### On the formation energy and density of crystals of space group P2_1/m

Listed below are the formation energy and density of 14 crystals of space group P2_1/m, each of them calculated at the SevenNet-0 level with SevenNet 0.13.0.

```
crystal,formation energy (eV/atom),density (g/cm³)
Y2O3,-3.505,5.316
Li4H3BrO3,-1.621,1.921
Na2SiSnCO7,-2.011,3.170
NbVC,-0.409,6.681
Pd4Si3Ge,-0.531,7.912
Pt4Si3Ge,-0.642,12.279
CoNiSiGe,-0.402,7.205
NiRuSiGe,-0.449,7.852
Ni4Si3Ge,-0.455,6.482
HfTiSe4,-1.128,6.784
CdSnO2,-1.136,6.306
Cu2AgSn,0.019,9.108
Li2SiSnCO7,-2.025,3.204
Pb3TeSe2,-0.527,7.877
```

Within this set, Cu2AgSn has the highest formation energy, at 0.019 eV/atom, whereas Y2O3 has the lowest formation energy, at −3.505 eV/atom. As a rough tendency, rather than a strict rule, the formation energy is higher for those crystals whose density is higher. The comparison between Pt4Si3Ge and NbVC does not fit this picture. The density of Pt4Si3Ge is 12.279 g/cm³, higher than the 6.681 g/cm³ of NbVC, but the formation energy of Pt4Si3Ge is lower, at −0.642 eV/atom compared with −0.409 eV/atom. The mean formation energy is −2.060 eV/atom among the 5 crystals that contain oxygen and −0.503 eV/atom among those that do not.